Below are mean nearest-neighbour distance and surface energy for 10 films with (101) faces. Every value is a calculated result. The calculations used SevenNet-0 and were run in SevenNet 0.13.0.

```
crystal,crystal structure,film,mean nearest-neighbour distance (Å),surface energy (J/m²)
Ni2B(101),I4/mcm,6.5 Å,2.0120,1.94
LaCo2P2(101),I4/mmm,10.6 Å,2.3591,0.93
Ce2BiO2(101),I4/mmm,3.8 Å,2.3989,0.91
SrNi2As2(101),I4/mmm,3.9 Å,2.4062,0.59
PdSi(101),P4/nmm,11.3 Å,2.4447,0.98
Ti4AlRu5(101),P4/mmm,6.0 Å,2.4651,2.38
FeNi(101),P4/mmm,12.3 Å,2.4705,1.80
CsMn2P2(101),I4/mmm,11.1 Å,2.4815,0.81
BaNi2As2(101),I4/mmm,11.6 Å,2.5096,0.55
Th3Si2(101),P4/mbm,7.3 Å,2.8378,1.13
```

The mean nearest-neighbour distance ranges from 2.0120 Å for Ni2B(101) to 2.8378 Å for Th3Si2(101). No clear tendency links the surface energy to the mean nearest-neighbour distance in these data.